For 10 point defects in crystals that contain tantalum, the table gives the density of states near the Fermi level and defect formation energy as calculated with r2SCAN in VASP 6.6.1.

```json
[
  {"crystal": "Ta8W", "crystal structure": "I4/mmm", "defect": "O interstitial, cell of 28 atoms", "DOS within 0.4 eV of the Fermi level (states/eV per atom)": 0.955, "defect formation energy (eV)": -3.19},
  {"crystal": "ZrTa4C5", "crystal structure": "R-3m", "defect": "Zr-on-Ta antisite (site 2 of 2), cell of 40 atoms", "DOS within 0.4 eV of the Fermi level (states/eV per atom)": 0.278, "defect formation energy (eV)": -0.63},
  {"crystal": "TaNbC2", "crystal structure": "R-3m", "defect": "Ta-on-Nb antisite, cell of 28 atoms", "DOS within 0.4 eV of the Fermi level (states/eV per atom)": 0.319, "defect formation energy (eV)": -0.05},
  {"crystal": "Ta5NbN6", "crystal structure": "Pm", "defect": "Nb-on-Ta antisite (site 4 of 5), cell of 24 atoms", "DOS within 0.4 eV of the Fermi level (states/eV per atom)": 0.104, "defect formation energy (eV)": -0.03},
  {"crystal": "Ta2NbN3", "crystal structure": "Amm2", "defect": "Ta-on-Nb antisite, cell of 30 atoms", "DOS within 0.4 eV of the Fermi level (states/eV per atom)": 0.059, "defect formation energy (eV)": 0.07},
  {"crystal": "TiTaSi4", "crystal structure": "Amm2", "defect": "H interstitial, cell of 31 atoms", "DOS within 0.4 eV of the Fermi level (states/eV per atom)": 0.390, "defect formation energy (eV)": 1.46},
  {"crystal": "Ta2CN", "crystal structure": "P3m1", "defect": "N vacancy, cell of 35 atoms", "DOS within 0.4 eV of the Fermi level (states/eV per atom)": 0.383, "defect formation energy (eV)": 1.88},
  {"crystal": "Ta2WMoP4", "crystal structure": "Amm2", "defect": "C interstitial, cell of 25 atoms", "DOS within 0.4 eV of the Fermi level (states/eV per atom)": 0.303, "defect formation energy (eV)": 3.60},
  {"crystal": "Ta3V3B4", "crystal structure": "P2/m", "defect": "V vacancy (6-fold site), cell of 29 atoms", "DOS within 0.4 eV of the Fermi level (states/eV per atom)": 0.427, "defect formation energy (eV)": 5.12},
  {"crystal": "Hf2TaNbC4", "crystal structure": "C2/m", "defect": "Hf vacancy (site 3 of 3), cell of 31 atoms", "DOS within 0.4 eV of the Fermi level (states/eV per atom)": 0.208, "defect formation energy (eV)": 6.55}
]
```

Sorting by density of states near the Fermi level does not bring the defect formation energy values into any clear order. The table places the O interstitial in Ta8W at one end of the density of states near the Fermi level range, with 0.955 states/eV per atom, and the Ta-on-Nb antisite in Ta2NbN3 at the other, with 0.059 states/eV per atom. The 4 crystals that contain niobium have a mean density of states near the Fermi level of 0.172 states/eV per atom, the others one of 0.456 states/eV per atom. Defect energies on this page are for neutral defects, with atoms exchanged with the pure elements.